Crystals that contain titanium: maximum zone-centre phonon frequency without LO shift and Debye temperature

Calculations with PET-OMat-S in UPET were carried out for 11 crystals that contain titanium. The table lists the resulting maximum zone-centre phonon frequency without LO shift and Debye temperature.

| crystal | max. phonon at Γ, no LO shift (cm⁻¹) | elastic Debye temperature (K) |
|---|---|---|
| TiTa3B4 (Pm-3m) | 620 | 490 |
| HfTiCr2N4 (P2/m) | 610 | 659 |
| ZrTiWC2 (R3m) | 592 | 511 |
| TiPbN2 (R-3m) | 506 | 422 |
| PbTiO3 (cubic perovskite) | 462 | 476 |
| Ti4Al7Pt (Pmmm) | 351 | 478 |
| TiAl2Co2 (I4/mmm) | 319 | 505 |
| MgTiPt2 (P4/mmm) | 283 | 269 |
| Ti2RuMo (Heusler) | 258 | 361 |
| TiGaAu (half-Heusler) | 224 | 292 |
| TiAlAg6 (Pmm2) | 200 | 228 |

The highest Debye temperature in the table belonged to HfTiCr2N4, at 659 K, and the lowest to TiAlAg6, at 228 K. A higher maximum zone-centre phonon frequency without LO shift mostly went together with a higher Debye temperature. The trend did not hold for TiPbN2 compared with TiAl2Co2. Although TiPbN2 had the higher maximum zone-centre phonon frequency without LO shift (506 cm⁻¹ versus 319 cm⁻¹), its Debye temperature (422 K) was lower than that of TiAl2Co2 (505 K).